### Distance to the site's neighbours and maximum atomic spin moment of point defects in crystals that contain phosphorus

For 7 point defects in crystals that contain phosphorus, distance to the site's neighbours and maximum atomic spin moment were calculated with r2SCAN, using VASP. The results are collected below.

```
crystal,crystal structure,defect,mean distance to neighbours (Å),max. spin moment of an atom (μB)
Ga3In2As4P,R3m,"Fe-doped, cell of 30 atoms",2.444,3.58
BP,–,"O-doped, sheet, cell of 32 atoms",1.571,0.08
Li4HgP2,R-3m,"Mn-doped, cell of 28 atoms",2.623,4.00
Li3PO4,Pmn2_1,"N-doped, cell of 32 atoms",1.622,0.56
Al5As2P3,R3m,"Ti-doped, cell of 30 atoms",2.471,0.81
BaPS3,P2_1/c,25% Ge,2.268,0.10
InP,zinc blende,"Se-doped, cell of 32 atoms",2.611,0.23
```

Mn-doped Li4HgP2 and O-doped BP mark the two ends of the range in distance to the site's neighbours, with 2.623 Å and 1.571 Å. In general, the distance to the site's neighbours increases with the maximum atomic spin moment, though not in every case. Fe-doped Ga3In2As4P and Se-doped InP go against this. Fe-doped Ga3In2As4P has the larger maximum atomic spin moment (3.58 μB against 0.23 μB), yet its distance to the site's neighbours, 2.444 Å, is smaller than that of Se-doped InP, 2.611 Å.